What follows are calculated elastic constant C12, shear modulus and longitudinal speed of sound for 14 crystals of three elements. I did the calculations in VASP at the r2SCAN level.

| crystal | structure | C12 (GPa) | shear modulus (GPa) | longitudinal speed of sound (km/s) |
|---|---|---|---|---|
| Ta2NbC3 | P-3m1 | 168 | 224.5 | 7.2 |
| MnCo2Si | Heusler | 178 | 128.9 | 7.3 |
| Mg3ZnO4 | P4/mmm | 67 | 119.2 | 8.6 |
| AlInO3 | cubic perovskite | 150 | 103.0 | 7.4 |
| CaSnO3 | cubic perovskite | 88 | 96.0 | 7.5 |
| ZrNiSn | half-Heusler | 70 | 80.7 | 5.5 |
| Y3TlC | Pm-3m | 33 | 70.6 | 5.1 |
| HfTaGe2 | P4/mmm | 150 | 70.0 | 4.6 |
| AlBAs2 | P-4m2 | 27 | 68.3 | 6.6 |
| AuPd2Sn | P4/mmm | 127 | 33.9 | 3.9 |
| MgScAg2 | Heusler | 69 | 31.1 | 4.4 |
| KCoF3 | cubic perovskite | 87 | 21.7 | 5.6 |
| Mg3Hg2S5 | I-4m2 | 37 | 18.2 | 4.4 |
| K4CdAs2 | R-3m | 10 | 7.9 | 3.2 |

There is a loose tendency for crystals with a higher longitudinal speed of sound to have a higher shear modulus too. CaSnO3 and Ta2NbC3 don't fit the trend. Although CaSnO3 has the higher longitudinal speed of sound (7.5 km/s versus 7.2 km/s), its shear modulus is lower: 96.0 GPa against 224.5 GPa.

I get the highest longitudinal speed of sound for Mg3ZnO4 (8.6 km/s) and the lowest longitudinal speed of sound for K4CdAs2 (3.2 km/s). Among the 3 crystals that contain oxygen, the mean longitudinal speed of sound is 7.8 km/s, compared with 5.3 km/s for the remaining ones.